Density of states near the Fermi level, electron mean free path at 300 K and basal-plane phonon-limited resistivity at 300 K in a set of crystals of space group R-3m that contain oxygen

The density of states near the Fermi level, electron mean free path at 300 K and basal-plane phonon-limited resistivity at 300 K tabulated here were calculated for 6 crystals of space group R-3m that contain oxygen. The calculations used PBEsol and were run in the unnamed plane-wave code. The column for mean atomic mass follows from each formula alone and is independent of the calculations.

```
crystal  DOS within 0.2 eV of the Fermi level (states/eV per atom)  mean atomic mass (u)  electron mean free path at 300 K (nm)  basal-plane phonon-limited resistivity at 300 K (μΩ cm)
Ti2CO                                                         0.41                    31                                      7                                                       11
Sc2AsO                                                        0.44                    45                                      2                                                       64
PdRhO2                                                        0.16                    60                                     26                                                        7
CoPtO2                                                        0.17                    72                                     56                                                        3
PdIrO2                                                        0.29                    83                                     13                                                       14
Hf2CO                                                         0.26                    96                                      7                                                       13
```

There is a general tendency for the density of states near the Fermi level to be lower where the electron mean free path at 300 K is longer, although the pattern is not strict. One departure from the trend involves CoPtO2 and PdRhO2. The electron mean free path at 300 K is 56 nm for CoPtO2 and 26 nm for PdRhO2, whereas the density of states near the Fermi level is 0.17 states/eV per atom and 0.16 states/eV per atom respectively, so the density of states near the Fermi level of CoPtO2 is higher despite its longer electron mean free path at 300 K. The highest density of states near the Fermi level in the table belongs to Sc2AsO (0.44 states/eV per atom). The lowest density of states near the Fermi level belongs to PdRhO2 (0.16 states/eV per atom).